Below are GLLB-SC values of band gaps for 8 crystals of space group R-3c, obtained with GPAW 26.7.0. Structures were relaxed beforehand with PBE. The mean atomic mass requires no calculation beyond the formula.

```
crystal  band gap (eV)  mean atomic mass (u)
MgCO3            8.459                  16.9
AlF3            13.068                  21.0
GaF3             8.408                  31.7
AlCl3            5.927                  33.3
Ga2O3            4.392                  37.5
InF3             7.642                  43.0
TeO3             2.544                  43.9
WO3              2.111                  58.0
```

The band gap is largest for AlF3, at 13.068 eV, and smallest for WO3, at 2.111 eV. A larger band gap tends to go with a lower mean atomic mass. The trend does not hold for AlF3 and MgCO3: with a larger band gap (13.068 eV against 8.459 eV), AlF3 has a higher mean atomic mass (21.0 u against 16.9 u). Along AlF3 13.068 eV, GaF3 8.408 eV, InF3 7.642 eV, each step down the group reduces the band gap. The 3 crystals that contain fluorine have a mean band gap of 9.706 eV, against 4.687 eV for the rest.